The numbers below are calculated, not measured. They give band gap, lattice parameter a and formation energy for 6 crystals with the cubic perovskite structure that contain fluorine, from SCAN runs in VASP 6.6.1. The mean atomic mass only depends on the formula. It isn't one of the calculated values.

```
crystal  band gap (eV)  a (Å)  formation energy (eV/atom)  mean atomic mass (u)
CsCaF3            7.99   4.50                       -3.77                  46.0
CsMgF3            7.97   4.17                       -3.49                  42.8
CsZnF3            4.49   4.21                       -2.75                  51.1
CsPbF3            3.00   4.79                       -2.72                  79.4
CsCdF3            3.99   4.47                       -2.72                  60.5
CsHgF3            1.04   4.58                       -2.17                  78.1
```

Crystals with a higher formation energy mostly have a smaller band gap. It's a tendency, not a rule. The largest band gap in the table belongs to CsCaF3 (7.99 eV). The smallest belongs to CsHgF3 (1.04 eV).